Using VASP and PBE+U, we calculated the band gaps for 17 crystals that contain oxygen, and the table shows the results. For the geometry, an earlier relaxation with LDA was used. Mean atomic masses need no calculations of this kind, since the formula fixes them.

```
crystal,structure,band gap (eV),mean atomic mass (u)
Li8SiO6,P6_3cm,5.008,11.97
Li8TiO6,P6_3cm,4.532,13.29
Li8GeO6,P6_3cm,3.951,14.94
Li8SnO6,P6_3cm,2.599,18.01
SrCaTi4Pb2O12,I4/mmm,2.405,46.28
Ba2SrCaTi4O12,I4/mmm,2.270,39.29
Sc2TiGeO6,R3,1.873,30.64
SrCaTi4Sn2O12,I4/mmm,1.687,37.43
ZnO,wurtzite,1.530,40.69
MnO,I-4m2,0.821,35.47
La2MnRuO6,Fm-3m,0.000,52.98
Sr2NbSnO6,P4/mmm,0.000,48.29
Sr2NbPbO6,P4/mmm,0.000,57.13
Sr2TiNbO6,P4/mmm,0.000,41.20
SrCuSO,Pm,0.000,49.81
Gd2MnRuO6,Fm-3m,0.000,56.65
Y2MnRuO6,Fm-3m,0.000,42.98
```

A larger band gap mostly comes with a lower mean atomic mass. Not every crystal fits. SrCaTi4Pb2O12 has a band gap of 2.405 eV and MnO one of 0.821 eV, so the band gap of SrCaTi4Pb2O12 is larger. Yet the mean atomic mass of SrCaTi4Pb2O12 is higher: 46.28 u against 35.47 u.